**Table of bulk modulus, volume per atom and shear modulus for crystals that contain vanadium**

SevenNet-0 calculations in SevenNet give the bulk modulus, volume per atom and shear modulus shown below for 15 crystals that contain vanadium. The column of mean atomic mass needs no calculation, since the formula fixes it.

| crystal | structure | mean atomic mass (u) | bulk modulus (GPa) | volume per atom (Å³) | shear modulus (GPa) |
|---|---|---|---|---|---|
| Ba3VGa3Si2O14 | P321 | 41.40 | 93 | 14.342 | 40.8 |
| TaVCN | R-3m | 64.48 | 242 | 10.039 | 59.1 |
| Ta3VC4 | Pm-3m | 80.23 | 336 | 10.840 | 122.5 |
| V4N | Pm-3m | 43.55 | 323 | 11.695 | 60.2 |
| VMnAlCo | F-43m | 47.95 | 171 | 12.162 | 25.5 |
| K2TaVS6 | P4/mmm | 50.24 | 67 | 21.763 | 29.7 |
| ZrTaVN3 | P-6 | 60.86 | 240 | 11.431 | 58.0 |
| La2VCuS6 | Fm-3m | 58.47 | 86 | 19.622 | 20.1 |
| VW7N8 | P3m1 | 90.62 | 392 | 10.171 | 122.3 |
| Li2NbVO6 | R-3 | 25.37 | 126 | 10.304 | 71.8 |
| NbV5Ga2 | P-4m2 | 60.88 | 176 | 14.423 | 55.6 |
| Hf3VSi4Ge4 | C222 | 82.44 | 140 | 16.137 | 49.9 |
| NbV3O8 | P2/m | 31.14 | 167 | 10.992 | 57.5 |
| TaVBi2O8 | P2/c | 64.82 | 122 | 15.472 | 32.2 |
| VW3Si8 | Immm | 68.93 | 214 | 13.495 | 67.9 |

- A larger volume per atom mostly goes with a lower shear modulus.
- Compared with VMnAlCo, Hf3VSi4Ge4 has a larger volume per atom (16.137 Å³, 12.162 Å³) and still a higher shear modulus (49.9 GPa, 25.5 GPa).
- TaVCN and VW7N8 have nearly the same volume per atom (10.039 Å³, 10.171 Å³) but clearly different shear moduli (59.1 GPa, 122.3 GPa).